**Crystals of space group P6_3/mmc that contain sulfur and their calculated longitudinal speed of sound, shear modulus, elastic constant C33 and volume per atom**

For 6 crystals of space group P6_3/mmc that contain sulfur, the longitudinal speed of sound, shear modulus, elastic constant C33 and volume per atom were calculated with PBEsol using the unnamed code, and the results are collected in the table below.

| crystal | longitudinal speed of sound (km/s) | shear modulus (GPa) | C33 (GPa) | volume per atom (Å³) |
|---|---|---|---|---|
| Hf2SN2 | 5.349 | 78 | 277.5 | 13.9 |
| GaInS3 | 5.107 | 27 | 143.2 | 20.9 |
| ScInS2 | 4.768 | 33 | 118.4 | 21.4 |
| ScTlS2 | 4.128 | 32 | 114.1 | 22.2 |
| InTlS2 | 3.584 | 25 | 85.5 | 23.3 |
| TlBiS2 | 3.167 | 22 | 69.2 | 26.1 |

Sorting the table by elastic constant C33 yields the reverse of the order obtained by sorting by volume per atom. The mean volume per atom is 23.9 Å³ for the 3 crystals that contain thallium and 18.7 Å³ for those that do not. The volume per atom ranges from 13.9 Å³ for Hf2SN2 to 26.1 Å³ for TlBiS2.